**Point defects in crystals that contain phosphorus: change in volume per atom and substitution energy**

Let us work through a set of 14 point defects in crystals that contain phosphorus. Their change in volume per atom and substitution energy were calculated with UPET at the PET-MAD-S 1.6+D3(BJ) level and are listed below.

<table>
<tr><th>crystal</th><th>crystal structure</th><th>defect</th><th>change in volume (%)</th><th>substitution energy (eV)</th></tr>
<tr><td>Ga5As3P2</td><td>R3m</td><td>C-doped, cell of 40 atoms</td><td>-2.4</td><td>2.7</td></tr>
<tr><td>AlIn3P4</td><td>P-43m</td><td>Hg-doped, cell of 32 atoms</td><td>1.2</td><td>1.8</td></tr>
<tr><td>NbP</td><td>I4_1md</td><td>W-doped, cell of 36 atoms</td><td>-0.6</td><td>1.5</td></tr>
<tr><td>Al2GaP3</td><td>P3m1</td><td>Cd-doped, cell of 24 atoms</td><td>2.0</td><td>1.5</td></tr>
<tr><td>Ga2AsP</td><td>Pm</td><td>Si-doped, cell of 24 atoms</td><td>-0.2</td><td>1.3</td></tr>
<tr><td>Al2PN</td><td>P3m1</td><td>Ga-doped, cell of 36 atoms</td><td>0.4</td><td>1.2</td></tr>
<tr><td>Al5As2P3</td><td>I-4m2</td><td>Zn-doped, cell of 50 atoms</td><td>-0.1</td><td>1.0</td></tr>
<tr><td>GaP</td><td>R-3m</td><td>Si-doped, +0.75% biaxial strain in the (0001) plane, cell of 28 atoms</td><td>0.0</td><td>0.8</td></tr>
<tr><td>In2AsP</td><td>R3m</td><td>Ge-doped, cell of 28 atoms</td><td>-1.3</td><td>0.7</td></tr>
<tr><td>InP</td><td>zinc blende</td><td>Si-doped, cell of 32 atoms</td><td>-2.0</td><td>0.6</td></tr>
<tr><td>Al5As3P2</td><td>R3m</td><td>Te-doped, cell of 30 atoms</td><td>1.9</td><td>0.5</td></tr>
<tr><td>Au2P3</td><td>C2/m</td><td>Cu-doped, cell of 30 atoms</td><td>-1.2</td><td>0.2</td></tr>
<tr><td>AlGaIn2As2P2</td><td>Cm</td><td>Zn-doped, cell of 32 atoms</td><td>-1.8</td><td>0.2</td></tr>
<tr><td>In3AsP2</td><td>Pmm2</td><td>S-doped, cell of 24 atoms</td><td>-0.4</td><td>-0.5</td></tr>
</table>

Reading down the change in volume per atom column, Cd-doped Al2GaP3 has the largest value at 2.0 %, and C-doped Ga5As3P2 has the smallest at -2.4 %. Comparing substitution energy with change in volume per atom, we find no clear relation between the two in this table. We treat the defects as neutral and take the energies for atoms exchanged with the pure elements.